Here we have 10 crystals of space group Pnma, and for each of them the volume per atom, formation energy and maximum atomic spin moment as calculated with PBE. The calculations were run in VASP 6.6.1.

| crystal | volume per atom (Å³) | formation energy (eV/atom) | max. spin moment of an atom (μB) |
|---|---|---|---|
| ZrNiGe | 15.76 | -0.79 | 0.00 |
| HfNiGe | 15.40 | -0.74 | 0.00 |
| TiNiGe | 13.98 | -0.67 | 0.00 |
| LuZnNi | 16.93 | -0.50 | 0.00 |
| VRhAs | 14.72 | -0.47 | 1.52 |
| LaVRhSn4 | 23.03 | -0.37 | 2.09 |
| MnCoAs | 12.88 | -0.26 | 3.05 |
| MgCrAs | 17.25 | -0.24 | 2.89 |
| Mn2SbP4 | 14.99 | -0.11 | 1.62 |
| SrFePd3C | 16.44 | -0.01 | 2.53 |

The maximum atomic spin moment and the formation energy tend to move together. A larger maximum atomic spin moment usually comes with a higher formation energy, but not in every case. One exception is MnCoAs compared with Mn2SbP4. Although the maximum atomic spin moment of MnCoAs is larger, at 3.05 μB against 1.62 μB, its formation energy of -0.26 eV/atom is lower than the -0.11 eV/atom of Mn2SbP4. If we separate out the 4 crystals that contain nickel, their mean maximum atomic spin moment is 0.00 μB, against 2.28 μB for the rest.